With LDA in Quantum ESPRESSO, the density and effective electron mass were calculated for 9 crystals of space group P-3m1, and the table collects the results.

```json
[
  {"crystal": "Ba2SrTi3O9", "density (g/cm³)": 5.98, "electron mass (mₑ)": 0.539},
  {"crystal": "ScInCu2O4", "density (g/cm³)": 5.77, "electron mass (mₑ)": 0.504},
  {"crystal": "BaSr2Ti3O9", "density (g/cm³)": 5.65, "electron mass (mₑ)": 0.530},
  {"crystal": "Sc2GaN3", "density (g/cm³)": 5.42, "electron mass (mₑ)": 0.375},
  {"crystal": "Al2GaN3", "density (g/cm³)": 5.41, "electron mass (mₑ)": 0.356},
  {"crystal": "Sr3ZrTi2O9", "density (g/cm³)": 5.39, "electron mass (mₑ)": 0.554},
  {"crystal": "BaMg2Sb2", "density (g/cm³)": 4.67, "electron mass (mₑ)": 0.313},
  {"crystal": "SrMg2Sb2", "density (g/cm³)": 4.42, "electron mass (mₑ)": 0.291},
  {"crystal": "CaMg2Sb2", "density (g/cm³)": 4.13, "electron mass (mₑ)": 0.294}
]
```

As a tendency, crystals whose density is higher also have a larger effective electron mass. A counterexample is ScInCu2O4, whose density of 5.77 g/cm³ is higher than the 5.39 g/cm³ of Sr3ZrTi2O9, while its effective electron mass, 0.504 mₑ, is smaller than the 0.554 mₑ found for Sr3ZrTi2O9.